Table of band gaps for crystals of two elements

Using VASP 6.6.1 at the HSE06+D3(BJ) level, we calculated the band gaps of 12 crystals of two elements. The results are tabulated below. These calculations start from structures that had already been relaxed with PBEsol. The mean atomic mass column is taken from the formula rather than from the calculations.

```
crystal,structure,band gap (eV),mean atomic mass (u)
SiO2,I4_1/amd,8.2,20
SnO2,P3_121,3.4,50
SiC,wurtzite,3.2,20
CdS,wurtzite,2.3,72
BP,wurtzite,1.7,21
AlSb,wurtzite,1.7,74
AgP2,P2_1/c,1.3,57
Na3Bi,P6_3/mmc,0.2,69
Hg3As2,Pn-3m,0.0,150
HgTe,zinc blende,0.0,164
AgO,P4_2/mmc,0.0,62
GaSb,CsCl type,0.0,96
```

The 3 crystals that contain oxygen have a mean band gap of 3.9 eV, compared with 1.2 eV for the rest. Crystals with a higher mean atomic mass generally have a smaller band gap, although the trend is not without exceptions. The tendency does not hold for CdS and AgP2. The mean atomic mass is 72 u for CdS and 57 u for AgP2, while the band gap is 2.3 eV and 1.3 eV respectively, so the band gap of CdS is larger.